Computed band gap and density of selected crystals of space group P2/m

The band gap and density in this table were calculated for 8 crystals of space group P2/m with PBE. The calculations were run in SIESTA.

| crystal | band gap (eV) | density (g/cm³) |
|---|---|---|
| Mg4TeSeS2 | 0.76 | 3.6 |
| Ca5ZnO6 | 3.21 | 3.7 |
| BaSrCa2F8 | 6.52 | 3.9 |
| Pb8TeSe6S | 0.50 | 7.7 |
| Hf2TiTaN4 | 0.00 | 12.1 |
| LiAu2Pt | 0.00 | 15.1 |
| FeNiPtIr | 0.00 | 15.4 |
| TaNbW2 | 0.00 | 15.6 |

As a rule, though with some exceptions, the crystals with the higher densities have the smaller band gaps. BaSrCa2F8 goes against this trend. Its density is higher than that of Mg4TeSeS2, 3.9 g/cm³ against 3.6 g/cm³. Yet its band gap is larger, 6.52 eV against 0.76 eV.

Densities from PBE are usually slightly too low, because the volumes it gives are slightly larger than measured.